# Results for crystals of four elements: volume per atom and density

The table below covers 13 crystals of four elements. Its columns give the volume per atom and density. None of these values was measured. They come from LDA calculations in VASP. Mean atomic mass comes straight from the chemical formula, not from the calculations.

```
crystal              mean atomic mass (u)  volume per atom (Å³)  density (g/cm³)
CsCdI2Br (Pmmm)                    115.80                35.766              5.4
Pb4Te2SeS (R3m)                    149.38                29.293              8.5
Al2Ga4Sb3As3 (P3m1)                 76.91                25.096              5.1
Na2H2SeO (Pm)                       23.83                14.481              2.7
ZrNbPb2O6 (P4/mmm)                  69.45                13.423              8.6
ZrHfGe2O6 (P4/mmm)                  51.10                13.244              6.4
TaWSiN (Pmm2)                      101.72                12.894             13.1
Ti5TaSi2C4 (P-3m1)                  43.71                11.716              6.2
ZrHf2TiO8 (I-4)                     52.01                10.482              8.2
Mg2Co3Ni3C2 (P4mm)                  42.55                10.251              6.9
Zn3Be3FeCo (P-4m2)                  42.24                10.161              6.9
TiV2RuO8 (Imm2)                     31.57                 9.762              5.4
YScAl2O6 (I-42m)                    28.38                 9.410              5.0
```

Crystals with a larger volume per atom tend to have a higher mean atomic mass as well. Take Na2H2SeO and ZrHf2TiO8. The volume per atom of Na2H2SeO is larger, 14.481 Å³ against 10.482 Å³. But its mean atomic mass is lower, 23.83 u against 52.01 u.